Copper interstitials: maximum gap near the Fermi level and defect formation energy

For each of 12 copper interstitials, the table gives maximum gap near the Fermi level and defect formation energy. Values are results of PBEsol calculations carried out with VASP.

```
crystal    crystal structure                                                                       defect  max. gap near the Fermi level (eV)  defect formation energy (eV)
PbTe               rock salt                                            Cu interstitial, cell of 33 atoms                                0.46                         0.795
Mg3ZnO4                 Pmm2  Cu interstitial, +0.75% biaxial strain in the (010) plane, cell of 33 atoms                                1.20                         4.250
CsAg2I3                 Cmcm                                            Cu interstitial, cell of 25 atoms                                1.34                         2.059
ZnCdHg2S4               Amm2                                            Cu interstitial, cell of 33 atoms                                0.50                         1.341
Ga2AsP                   R3m                                            Cu interstitial, cell of 29 atoms                                0.79                         1.960
Zn4SiSnO8                I-4                                            Cu interstitial, cell of 29 atoms                                0.57                         2.482
Si3Ge3N8                  C2                                            Cu interstitial, cell of 29 atoms                                1.62                         6.186
AlIn2N3                   Cm                                            Cu interstitial, cell of 37 atoms                                0.58                         3.490
PtS                 P4_2/mmc     Cu interstitial, −1% biaxial strain in the (001) plane, cell of 33 atoms                                0.23                         1.486
ZrHfTi2O8                I-4                                            Cu interstitial, cell of 25 atoms                                1.52                         4.240
Ca3PI3                I4_132                                            Cu interstitial, cell of 29 atoms                                1.56                         1.856
FePI                  Pmn2_1                                            Cu interstitial, cell of 25 atoms                                0.26                         1.316
```

The maximum gap near the Fermi level and the defect formation energy broadly rise together: a larger maximum gap near the Fermi level usually comes with a higher defect formation energy. A counterexample is the Cu interstitial in Ca3PI3 against the Cu interstitial in AlIn2N3: its maximum gap near the Fermi level is larger (1.56 eV against 0.58 eV), but its defect formation energy of 1.856 eV is lower than the 3.490 eV of the Cu interstitial in AlIn2N3. The largest maximum gap near the Fermi level in the table belongs to the Cu interstitial in Si3Ge3N8 (1.62 eV), the smallest to the Cu interstitial in PtS (0.23 eV).